# Crystals that contain sulfur: minimum direct gaps

For 9 crystals that contain sulfur, the table gives the minimum direct gaps. These are calculated values, obtained with PBEsol+D3(BJ) in GPAW 26.7.0. Structures were relaxed with HSE06+D3 first, and the properties were then calculated on those fixed structures with a different method. The mean atomic mass column is derived from the formula and is not a computed property.

| crystal | mean atomic mass (u) | minimum direct gap (eV) |
|---|---|---|
| SiS2 (P2_1/c) | 30.74 | 3.32 |
| CS2 (Pbcn) | 25.38 | 3.30 |
| H3C4S (P2_1/c) | 10.39 | 2.79 |
| Au2C2SN2O (Pm) | 61.75 | 2.10 |
| HgS (Pnma) | 116.33 | 2.06 |
| SnS2 (P2_1/c) | 60.94 | 1.88 |
| HgS (P3_221) | 116.33 | 1.62 |
| H3C4S2NO (P-1) | 13.20 | 1.30 |
| H2C7S6 (P-1) | 18.56 | 1.21 |

The minimum direct gap spans a range from 1.21 eV for H2C7S6 up to 3.32 eV for SiS2, which mark the smallest and largest values in the set. There is no clear trend linking the mean atomic mass to the minimum direct gap in this set.